The table below lists the lattice parameter b, minimum direct gap and electronic permittivity of 7 crystals of space group P2/m, calculated with PBEsol in the unnamed code. Unlike the other columns, the mean atomic mass is not obtained from the calculations but from the composition.

| crystal | b (Å) | minimum direct gap (eV) | mean atomic mass (u) | electronic relative permittivity |
|---|---|---|---|---|
| LuYF6 | 3.892 | 7.03 | 47 | 2.451 |
| LuScF6 | 3.780 | 5.05 | 42 | 2.664 |
| RbKBi2F8 | 4.144 | 4.63 | 58 | 2.722 |
| RbNaBi2F8 | 4.114 | 4.52 | 57 | 2.735 |
| CsRbBi2F8 | 4.174 | 4.58 | 66 | 2.788 |
| ZrHf3O8 | 3.217 | 3.77 | 63 | 4.879 |
| ZrTi3O8 | 3.027 | 2.04 | 30 | 7.165 |

Of the crystals in the table, ZrTi3O8 has the highest electronic permittivity (7.165) and LuYF6 the lowest (2.451). Crystals with a higher electronic permittivity tend to have a smaller minimum direct gap.

CsRbBi2F8 and RbNaBi2F8 run against this tendency. CsRbBi2F8 has the higher electronic permittivity of the two (2.788 against 2.735), yet its minimum direct gap is larger (4.58 eV against 4.52 eV). The 3 crystals that contain rubidium have a mean electronic permittivity of 2.748, the remaining ones a mean of 4.290.